The table lists change in volume per atom, gap between filled and empty levels and distance to the site's neighbours for 6 molybdenum-doped crystals that contain sulfur. All values were calculated with r2SCAN+rVV10 in the unnamed plane-wave code.

```
crystal,crystal structure,defect,change in volume (%),gap between filled and empty levels (eV),mean distance to neighbours (Å)
ZrS2,CdI2 type,"Mo-doped, cell of 27 atoms",-2.1,0.0,2.4827
SnS2,P6_3mc,"Mo-doped, cell of 24 atoms",-1.4,0.1,2.4725
Cu2ZnSnS4,I-4,"Mo-doped, cell of 40 atoms",-1.0,0.6,2.3195
Sb2S3,Pnma,"Mo-doped, cell of 40 atoms",-0.9,0.8,2.4839
ZnS,zinc blende,"Mo-doped, cell of 32 atoms",0.5,0.8,2.3441
WS2,R3m,"Mo-doped, cell of 48 atoms",0.0,1.1,2.4092
```

Mo-doped WS2 has the largest gap between filled and empty levels in the table, at 1.1 eV. Mo-doped ZrS2 has the smallest, at 0.0 eV. Sorting by the change in volume per atom roughly sorts the crystals by the gap between filled and empty levels as well, in the same direction. The tendency does not hold for Mo-doped ZnS and Mo-doped WS2. Mo-doped ZnS has a larger change in volume per atom (0.5 % vs. 0.0 %). Its gap between filled and empty levels is nonetheless smaller (0.8 eV vs. 1.1 eV).